### Distance to the site's neighbours and change in volume per atom of point defects in crystals that contain boron

Calculated values, MACE-MPA-0 in MACE: distance to the site's neighbours and change in volume per atom for 9 point defects in crystals that contain boron, one row per crystal.

| crystal | crystal structure | defect | mean distance to neighbours (Å) | change in volume (%) |
|---|---|---|---|---|
| LiSiBO4 | I-4 | Ni-doped, cell of 35 atoms | 1.8259 | 5.31 |
| InBO3 | R-3c | 25% Si | 1.5935 | 4.88 |
| GaB4P2N3 | R3m | Pb-doped, cell of 40 atoms | 2.1387 | 3.12 |
| BaB6 | Pm-3m | Cs-doped, cell of 28 atoms | 3.1540 | 1.22 |
| TaVBe2B2 | P-6m2 | W-doped, cell of 24 atoms | 2.3782 | 0.75 |
| BAs | wurtzite | Sn-doped, −2% biaxial strain in the (0001) plane, cell of 36 atoms | 2.2117 | 0.75 |
| YB6 | Pm-3m | Hf-doped, cell of 56 atoms | 3.0781 | 0.52 |
| WB2 | P6_3/mmc | 6.25% Ta | 2.3938 | 0.21 |
| GaBSb2 | R3m | 14.3% Ge | 2.6374 | −0.31 |

Of all rows, Ni-doped LiSiBO4 shows the largest change in volume per atom, at 5.31 %. The smallest change in volume per atom belongs to GaBSb2 with 14.3% Ge, at −0.31 %. Where the distance to the site's neighbours is larger, the change in volume per atom is usually smaller. The rule is not strict. I note Cs-doped BaB6 as an exception. Against WB2 with 6.25% Ta, it has the larger distance to the site's neighbours (3.1540 Å against 2.3938 Å), while its change in volume per atom is larger (1.22 % against 0.21 %).